**Calculated band gaps of crystals that contain aluminium**

This table contains band gaps of 18 crystals that contain aluminium. The values come from HSE06 calculations run in VASP. Prior to these calculations, all structures had been relaxed with r2SCAN. The mean atomic mass is not a calculated result. It follows from the chemical formula.

| crystal | band gap (eV) | mean atomic mass (u) |
|---|---|---|
| SrHfAl2O6 (R32) | 5.28 | 41.6 |
| TaAlO4 (P2_1) | 4.51 | 45.3 |
| V2AlBiO8 (P-1) | 3.13 | 38.8 |
| Ga3AlN4 (C2/m) | 2.64 | 36.5 |
| InAlN2 (Pmc2_1) | 2.53 | 42.5 |
| AlGa4P5 (R3m) | 2.26 | 46.1 |
| Zn2AlAgSe4 (I-42m) | 2.23 | 72.7 |
| Al2SeS2 (Imm2) | 2.17 | 39.4 |
| AlGa3As2P2 (Cm) | 1.93 | 56.0 |
| ScAlBi2O6 (P4/mmm) | 1.86 | 58.6 |
| AlB3PN3 (Cm) | 1.53 | 16.6 |
| Ga3AlAs4 (P3m1) | 1.48 | 67.0 |
| YAlIn2N4 (Pmm2) | 1.28 | 50.2 |
| Sc5AlN6 (C2/m) | 1.19 | 28.0 |
| AlB2 (P6/mmm) | 0.00 | 16.2 |
| AlP (NiAs type) | 0.00 | 29.0 |
| Al8Pt5Ru3 (Pm-3m) | 0.00 | 93.4 |
| AlCoGe (P4/nmm) | 0.00 | 52.8 |

The mean band gap is 3.69 eV among the 4 crystals that contain oxygen and 1.37 eV among the rest. In this table, band gap and mean atomic mass appear unrelated.